### The maximum shift of a host atom, density of states near the Fermi level, defect formation energy and outward shift of the neighbours of point defects in crystals that contain hafnium

For a first look at point defects in crystals that contain hafnium, the table shows the maximum shift of a host atom, density of states near the Fermi level, defect formation energy and outward shift of the neighbours of 16 of them, as calculated with PBEsol in the unnamed plane-wave code.

```
crystal      crystal structure                                                             defect  max. shift of a host atom (Å)  DOS within 0.4 eV of the Fermi level (states/eV per atom)  defect formation energy (eV)  mean outward shift of neighbours (Å)
HfPtSi2                 Pmn2_1  Pt-on-Si antisite (next to 4 Hf, 3 Pt and 3 Si), cell of 32 atoms                            0.2                                                       0.36                        -0.909                                   0.0
ZrHfTiN3                  Imm2                                Zr-on-Hf antisite, cell of 30 atoms                            0.0                                                       0.39                        -0.021                                   0.0
ZrHf3                     Pmm2                                Hf-on-Zr antisite, cell of 32 atoms                            0.0                                                       0.93                        -0.004                                   0.0
Zr2HfTi2N5                C2/m                                Hf-on-Zr antisite, cell of 30 atoms                            0.0                                                       0.37                         0.018                                   0.0
Hf4TiC2N3                  R3m                  Ti-on-Hf antisite (site 1 of 4), cell of 30 atoms                            0.1                                                       0.24                         0.288                                   0.0
Mg3HfNi8                   R3m                         Ni vacancy (site 2 of 4), cell of 35 atoms                            0.0                                                       0.89                         1.644                                   0.0
BaHfAs2                   R-3m                                       As vacancy, cell of 27 atoms                            0.3                                                       0.34                         2.667                                   0.3
HfTiSi4                   F222                        Si vacancy (10-fold site), cell of 35 atoms                            0.1                                                       0.41                         2.743                                   0.0
Hf2Ti3N5                I4/mmm                N vacancy (next to 1 Hf and 5 Ti), cell of 49 atoms                            0.1                                                       0.38                         2.777                                   0.1
Hf2CO                     R-3m                                        C vacancy, cell of 27 atoms                            0.1                                                       0.36                         3.040                                   0.0
HfP                   P6_3/mmc                                       Hf vacancy, cell of 31 atoms                            0.1                                                       0.32                         3.645                                  -0.1
HfTi2VO8                  Cmm2                          O vacancy (site 4 of 4), cell of 23 atoms                            0.4                                                       0.32                         3.667                                   0.4
MgHf2IN3                P4/mmm                          N vacancy (6-fold site), cell of 27 atoms                            0.2                                                       0.23                         3.781                                   0.1
ZrHf2TiC2N2             P4/mmm                                       Ti vacancy, cell of 31 atoms                            0.2                                                       0.21                         4.742                                   0.1
Hf4InN3               P6_3/mmc                  In-on-Hf antisite (6-fold site), cell of 48 atoms                            0.0                                                       0.24                         5.528                                   0.0
HfTa2NbC4                 C2/m                                       Hf vacancy, cell of 31 atoms                            0.1                                                       0.26                         5.737                                   0.0
```

The defect formation energy runs from -0.909 eV for the Pt-on-Si antisite in HfPtSi2 up to 5.737 eV for the Hf vacancy in HfTa2NbC4. Crystals with a higher density of states near the Fermi level mostly have a lower defect formation energy. The Ni vacancy in Mg3HfNi8 and the Pt-on-Si antisite in HfPtSi2 go against this. With 0.89 states/eV per atom, the Ni vacancy in Mg3HfNi8 has the higher density of states near the Fermi level (for the Pt-on-Si antisite in HfPtSi2 it is 0.36 states/eV per atom), but the defect formation energy of the Ni vacancy in Mg3HfNi8, 1.644 eV, is higher than that of the Pt-on-Si antisite in HfPtSi2, -0.909 eV.

All defects here are neutral, and their energies are for atoms exchanged with the pure elements.